## Computed effective hole mass and volume per atom for a set of crystals of three elements

We calculated the effective hole mass and volume per atom of 18 crystals of three elements with PBEsol, using GPAW 26.7.0, and collect the results in the table below. The mean atomic mass is included for reference and is fixed by the formula, independent of the calculations.

| crystal | mean atomic mass (u) | hole mass (mₑ) | volume per atom (Å³) |
|---|---|---|---|
| Ge3SnO8 (P2/m) | 38.7 | 1.3 | 10.119 |
| Pb2OF5 (C2/m) | 65.7 | 1.4 | 15.537 |
| Zn3MoN4 (Pmn2_1) | 43.5 | 1.5 | 11.924 |
| CaMgS2 (P4/mmm) | 32.1 | 0.4 | 20.141 |
| MgZn2Te3 (Imm2) | 89.6 | 0.2 | 29.596 |
| SrTeO3 (P2_1/m) | 52.6 | 0.6 | 16.107 |
| Al3As2P (Cmc2_1) | 43.6 | 0.3 | 22.105 |
| ScAgO2 (P6_3/mmc) | 46.2 | 1.4 | 13.534 |
| LiAlTe2 (R3m) | 72.3 | 0.5 | 29.283 |
| Na3LiS4 (P-6m2) | 25.5 | 0.8 | 20.471 |
| NaCuO (I4/mmm) | 34.2 | 3.4 | 14.984 |
| SiSnSe4 (C2) | 77.1 | 0.9 | 30.552 |
| HfSi5N8 (Pm) | 30.8 | 1.2 | 11.517 |
| NbAg3S4 (P-43m) | 68.1 | 0.7 | 26.088 |
| AlGa2Sb3 (I-4m2) | 88.6 | 0.1 | 28.740 |
| AlInP2 (Pmn2_1) | 50.9 | 0.3 | 22.747 |
| Na2ZnSe2 (Ibam) | 53.9 | 0.5 | 23.311 |
| Mg5HgS6 (P3m1) | 42.9 | 0.5 | 23.041 |

Values of the effective hole mass span the interval between 0.1 mₑ, found for AlGa2Sb3, and 3.4 mₑ, found for NaCuO. In general, the effective hole mass decreases as the volume per atom increases, so that a larger volume per atom mostly goes with a smaller effective hole mass. This trend is not without exceptions. SiSnSe4 has a larger volume per atom than Al3As2P (30.552 Å³ against 22.105 Å³), yet its effective hole mass is larger (0.9 mₑ against 0.3 mₑ). Separating the 5 crystals that contain oxygen from the rest gives mean values of the effective hole mass of 1.6 mₑ and 0.6 mₑ, respectively.